Calculated density of states near the Fermi level and surface energy of films that contain nickel

For 13 films that contain nickel I computed the density of states near the Fermi level and surface energy with PBE. The calculations were carried out in VASP, and the table summarizes the results.

| crystal | crystal structure | film | DOS within 0.2 eV of the Fermi level (states/eV per atom) | surface energy (J/m²) |
|---|---|---|---|---|
| Ni4ReMo(100) | C2/m | 7.6 Å | 1.11 | 2.4 |
| NiPdSi(10-10) | P-62m | 10.6 Å | 0.34 | 1.7 |
| Cd2Ni3Sn2(110) | C2/m | 7.7 Å | 0.63 | 1.0 |
| NiPdSiGe(100) | Pmn2_1 | 3.4 Å | 0.48 | 1.1 |
| CoNi2Si6(10-10) | P-3m1 | 13.2 Å | 0.32 | 1.5 |
| ZrNiP2(100) | P4/nmm | 3.6 Å | 0.50 | 1.4 |
| Fe4CoNi2(0001) | R-3m | 5.7 Å | 1.07 | 2.1 |
| Ni2Au(100) | C2/m | 13.1 Å | 1.49 | 0.9 |
| LaNiSi(100) | I4_1md | 8.4 Å | 0.85 | 1.3 |
| Co2NiSi6(100) | Immm | 5.7 Å | 0.49 | 1.6 |
| Zr2InNi2(100) | P4/mbm | 3.6 Å | 1.28 | 1.8 |
| Ni3Bi4(001) | C2/m | 11.1 Å | 0.57 | 0.4 |
| NiPtSiGe(110) | P4mm | 9.5 Å | 0.26 | 0.6 |

Across this set, the surface energy does not follow the density of states near the Fermi level in any clear way. Splitting the table, the 6 crystals that contain silicon average 0.46 states/eV per atom in density of states near the Fermi level, while the others average 0.95 states/eV per atom. The density of states near the Fermi level ranges from 0.26 states/eV per atom for NiPtSiGe(110) to 1.49 states/eV per atom for Ni2Au(100).